**Calculated net spin moments per atom of crystals of space group F-43m**

Calculations with WC in FLEUR gave the net spin moments per atom shown below for 6 crystals of space group F-43m. Before these calculations, all structures had been relaxed with r2SCAN. No calculation is needed for the mean atomic mass, which follows from the formula.

| crystal | net moment per atom (μB) | mean atomic mass (u) |
|---|---|---|
| Fe2PtSi | 1.3 | 83.7 |
| Mn2AlCo | 1.7 | 48.9 |
| TiNbCo4 | 0.2 | 62.8 |
| GaFe2Pt | 1.3 | 94.1 |
| Fe2PtSn | 1.3 | 106.4 |
| Fe2PtPb | 1.4 | 128.5 |

The net spin moment per atom ranges from 0.2 μB for TiNbCo4 to 1.7 μB for Mn2AlCo. For these crystals, the mean atomic mass is not a useful indicator of the net spin moment per atom.